**Point defects in crystals that contain niobium: gap between filled and empty levels, change in volume per atom and distance to the site's neighbours**

Each row gives the gap between filled and empty levels, change in volume per atom and distance to the site's neighbours of one of 9 point defects in crystals that contain niobium, as calculated with PBE in VASP 6.6.1.

```
crystal,crystal structure,defect,gap between filled and empty levels (eV),change in volume (%),mean distance to neighbours (Å)
TaNbAl2O8,Cm,"N-doped, cell of 36 atoms",0.5,0.597,1.9057
Ta3NbN4O4,Cm,8.33% C,0.3,0.600,2.0012
K2NbBiO6,Fm-3m,"Ta-doped, cell of 40 atoms",0.1,-0.012,1.9973
Li2NbBiO6,R3,"Ti-doped, cell of 40 atoms",0.0,-1.060,2.0034
NbVO5,Cm,"Ta-doped, cell of 28 atoms",1.7,-0.465,1.9227
LuNbSi2O8,I-4m2,"Ge-doped, cell of 48 atoms",2.8,0.958,1.7603
LiNbS2,P6_3/mmc,6.25% Br,0.0,1.303,2.6755
TaNbP2,Imm2,8.33% Si,0.0,0.471,2.5616
TaNbO5,Pm,"W-doped, cell of 28 atoms",0.0,-0.445,1.9599
```

Distance to the site's neighbours and gap between filled and empty levels tend to move in opposite directions in this table. Ta3NbN4O4 with 8.33% C goes against this: its distance to the site's neighbours is larger than that of W-doped TaNbO5 (2.0012 Å against 1.9599 Å), yet its gap between filled and empty levels is larger (0.3 eV against 0.0 eV). Nearly equal distance to the site's neighbours does not mean nearly equal gap between filled and empty levels. For N-doped TaNbAl2O8 and Ta-doped NbVO5 the distance to the site's neighbours is 1.9057 Å and 1.9227 Å, the gap between filled and empty levels 0.5 eV and 1.7 eV.